**Band gaps of crystals that contain bromine**

Calculated values of band gaps are reported here for 8 crystals that contain bromine. They were obtained with SIESTA 5.4.2 at the WC level. The structures employed here were taken from earlier relaxations performed with PBEsol. The mean atomic mass is fixed by the chemical formula and is therefore not a result of the calculations.

```json
[
  {"crystal": "Na3LiAgBr2Cl3", "structure": "Imm2", "band gap (eV)": 2.834, "mean atomic mass (u)": 45},
  {"crystal": "K5Br2Cl3", "structure": "R-3m", "band gap (eV)": 4.747, "mean atomic mass (u)": 46},
  {"crystal": "Mg3Br4F2", "structure": "I4/mmm", "band gap (eV)": 3.450, "mean atomic mass (u)": 48},
  {"crystal": "TiBr2", "structure": "fluorite", "band gap (eV)": 0.816, "mean atomic mass (u)": 69},
  {"crystal": "CsSrBr3", "structure": "Pnma", "band gap (eV)": 4.788, "mean atomic mass (u)": 92},
  {"crystal": "CsZrBr3", "structure": "P6_3/mmc", "band gap (eV)": 0.000, "mean atomic mass (u)": 93},
  {"crystal": "Rb2OsBr6", "structure": "Fm-3m", "band gap (eV)": 0.000, "mean atomic mass (u)": 93},
  {"crystal": "Cs2GeSnBr6", "structure": "P4/mmm", "band gap (eV)": 0.000, "mean atomic mass (u)": 94}
]
```

There is a general tendency for the band gap to decrease as the mean atomic mass increases. A comparison of CsSrBr3 and Na3LiAgBr2Cl3 runs against this tendency. CsSrBr3 has the higher mean atomic mass of the two (92 u against 45 u), while its band gap (4.788 eV) is larger than that of Na3LiAgBr2Cl3 (2.834 eV). CsSrBr3 (92 u) and CsZrBr3 (93 u) differ little in mean atomic mass. Their band gaps, 4.788 eV and 0.000 eV, are however clearly distinct.